# Computed effective electron mass and bulk modulus of crystals of space group Pm

Calculations with GFN1-xTB, performed in tblite, yield the effective electron mass and bulk modulus of the 6 crystals of space group Pm listed below.

```
crystal    electron mass (mₑ)  bulk modulus (GPa)
W2Mo2SeS7                0.79                  57
Si5Ge6Sn                 0.34                  74
Si2PbN4                  1.01                 123
Si4GePbN8                1.53                 147
HfSi5C6                  0.66                 181
Si5SnC6                  0.42                 197
```

The effective electron mass ranges from 0.34 mₑ for Si5Ge6Sn to 1.53 mₑ for Si4GePbN8. A relation between the effective electron mass and the bulk modulus is not apparent from these data.